### Computed minimum direct gap and ionisation energy for films with (110) faces that contain sulfur

I computed the minimum direct gap and ionisation energy for 9 films with (110) faces that contain sulfur with HSE06@PBE, using GPAW, and collect the results in the following table. All structures were first relaxed with PBEsol, and I used them as they were.

```
crystal            crystal structure                     film  minimum direct gap (eV)  ionisation energy (eV)
Pb5TeS4(110)                    I4/m                   20.1 Å                      1.0                     4.5
Hg3SeS2(110)                       –  12 Å, Se at the surface                      1.0                     5.8
Pb2SeS(110)                   P4/mmm                   12.0 Å                      1.4                     4.6
Sn3Se3S2O(110)                     –    8 Å, O at the surface                      1.4                     6.4
Zr3Sn3Se2S10(110)                  –   8 Å, Se at the surface                      1.7                     6.6
CsKS(110)               half-Heusler                   10.9 Å                      2.7                     3.9
LaSO(110)                       Cmce                   10.7 Å                      2.9                     4.1
AgGaS2(110)                    I-42d                    4.0 Å                      3.8                     7.1
Li2S(110)               antifluorite                    8.0 Å                      4.5                     6.1
```

Averaged over the 4 crystals that contain selenium, the minimum direct gap is 1.4 eV. The remaining crystals average 3.0 eV. In this table I find no clear relation between the ionisation energy and the minimum direct gap.